# Ionisation energy, electron affinity and minimum direct gap of films with (11-20) faces that contain phosphorus

VASP 6.6.1 calculations with LAK supplied the ionisation energy, electron affinity and minimum direct gap of the 18 films with (11-20) faces that contain phosphorus tabulated below. Structural relaxation preceded these calculations and was done with PBEsol.

```
crystal	crystal structure	film	ionisation energy (eV)	electron affinity (eV)	minimum direct gap (eV)
Mg3P2(11-20)	P-3m1	6.2 Å	4.85	3.54	1.31
AlIn4P5(11-20)	R3m	8.2 Å	5.73	3.84	2.14
GaIn4As2P3(11-20)	R3m	4.2 Å	5.56	3.53	2.25
B2PN(11-20)	R3m	8.7 Å	5.01	4.31	1.49
Ga5Sb2As2P(11-20)	R3m	8.2 Å	5.02	3.86	1.50
Li4PCl(11-20)	R-3m	10.5 Å	4.26	2.62	1.66
Ga5As4P(11-20)	R3m	6.0 Å	5.33	4.71	0.90
Be3Si3SbP5(11-20)	–	11 Å, Sb at the surface	5.12	4.54	1.09
Al5Sb3P2(11-20)	–	11 Å, P at the surface	5.61	3.81	1.86
Al2SbP(11-20)	P3m1	12.3 Å	4.96	3.70	1.35
AlInP2(11-20)	R3m	8.0 Å	5.93	3.93	2.26
AlGaSbP(11-20)	P3m1	8.2 Å	5.23	3.66	1.68
Ga4InP5(11-20)	R3m	7.8 Å	5.73	3.96	2.15
Al3In2As2P3(11-20)	R3m	8.1 Å	5.79	3.95	2.09
BeSiP2(11-20)	–	11 Å, P at the surface	5.60	5.05	1.26
Al2PN(11-20)	P3m1	3.5 Å	5.98	2.93	3.17
GaInP2(11-20)	R3m	8.0 Å	5.69	3.87	2.24
AlGaPN(11-20)	P3m1	7.0 Å	5.66	3.94	1.72
```

A higher ionisation energy goes, on the whole, with a larger minimum direct gap. Compared with Li4PCl(11-20), Ga5As4P(11-20) has a higher ionisation energy, 5.33 eV against 4.26 eV. Even so, its minimum direct gap of 0.90 eV is smaller than that of Li4PCl(11-20), 1.66 eV. Averaged over the 6 crystals that contain indium, the minimum direct gap is 2.19 eV, against 1.58 eV for the rest. In this set the minimum direct gap is largest for Al2PN(11-20) (3.17 eV) and smallest for Ga5As4P(11-20) (0.90 eV). Close in ionisation energy at 5.93 eV and 5.98 eV, AlInP2(11-20) and Al2PN(11-20) stand well apart in minimum direct gap, at 2.26 eV and 3.17 eV.